## Calculated substitution energy, change in volume per atom and distance to the site's neighbours of point defects in crystals that contain cadmium

For 8 point defects in crystals that contain cadmium, the table lists the substitution energy, change in volume per atom and distance to the site's neighbours as computed with PBEsol. I ran all calculations in the unnamed plane-wave code.

| crystal | crystal structure | defect | substitution energy (eV) | change in volume (%) | mean distance to neighbours (Å) |
|---|---|---|---|---|---|
| CdAs2 | I4_122 | In-doped, cell of 24 atoms | 1.49 | 1.360 | 2.794 |
| Zn3Cd2Te2S3 | R3m | Sb-doped, cell of 40 atoms | 1.31 | -0.249 | 2.609 |
| GaCd2AgTe4 | I-42m | Sn-doped, cell of 32 atoms | 0.91 | 2.072 | 2.895 |
| CdSe | rock salt | Hg-doped, cell of 32 atoms | 0.71 | 0.981 | 2.851 |
| Cd3Hg3Te4Se2 | Cm | Au-doped, cell of 24 atoms | 0.61 | -1.443 | 2.682 |
| CdGeAs2 | I-42d | Sn-doped, cell of 32 atoms | -0.06 | 1.441 | 2.603 |
| CdAg2SiS4 | Pmn2_1 | Zn-doped, cell of 32 atoms | -0.20 | -1.700 | 2.354 |
| BeCdGe2As4 | I-4 | Al-doped, cell of 40 atoms | -0.30 | -0.112 | 2.467 |

In-doped CdAs2 shows the highest substitution energy in the table, 1.49 eV, while Al-doped BeCdGe2As4 shows the lowest, -0.30 eV. I observe a tendency for the substitution energy to increase along with the distance to the site's neighbours, with some exceptions. An exception is found for Sn-doped GaCd2AgTe4 and In-doped CdAs2: the distance to the site's neighbours of Sn-doped GaCd2AgTe4 is larger (2.895 Å against 2.794 Å), yet its substitution energy is lower (0.91 eV against 1.49 eV). I find a mean substitution energy of 0.94 eV for the 3 crystals that contain tellurium, and of 0.33 eV for all others. I find a similar distance to the site's neighbours for Sb-doped Zn3Cd2Te2S3 and Sn-doped CdGeAs2, 2.609 Å against 2.603 Å, while the substitution energy separates them clearly, 1.31 eV against -0.06 eV. I consider neutral defects only, with energies taken relative to the pure elements as the reservoirs for exchanged atoms.